# Computed values of density of states near the Fermi level, work function, surface energy and maximum atomic spin moment in films with (111) faces

Each row of the table is one of 6 films with (111) faces. The columns hold density of states near the Fermi level, work function, surface energy and maximum atomic spin moment. These were obtained from calculations with PBE in the unnamed code.

\begin{tabular}{lrrrrrr}
\hline
crystal & crystal structure & film & DOS within 0.2 eV of the Fermi level (states/eV per atom) & work function (eV) & surface energy (J/m²) & max. spin moment of an atom (μB) \\
\hline
Cs2MoCl6(111) & Fm-3m & 18.4 Å & 0.8 & 5.00 & 0.059 & 1.3 \\
Fe3Ge(111) & Cu3Au type & 8.4 Å & 0.7 & 4.62 & 1.530 & 2.3 \\
MnPt3(111) & Cu3Au type & 9.1 Å & 1.0 & 5.18 & 1.644 & 4.0 \\
VPt3(111) & Cu3Au type & 13.6 Å & 1.2 & 5.23 & 1.697 & 1.4 \\
Ni3Pt(111) & Cu3Au type & 4.2 Å & 1.8 & 5.18 & 1.764 & 0.8 \\
Co(111) & fcc & 12.2 Å & 1.0 & 5.01 & 2.091 & 1.8 \\
\hline
\end{tabular}

In this table, a larger work function tends to go with a higher density of states near the Fermi level. The tendency has exceptions. The tendency does not hold for every pair. For VPt3(111), the work function is larger than for Ni3Pt(111) (5.23 eV and 5.18 eV), but the density of states near the Fermi level is lower (1.2 states/eV per atom and 1.8 states/eV per atom). Of all crystals in the table, VPt3(111) has the largest work function, with 5.23 eV. Fe3Ge(111) has the smallest, with 4.62 eV. Averaged over the 3 crystals that contain platinum, the work function is 5.20 eV. Averaged over the others, it is 4.88 eV.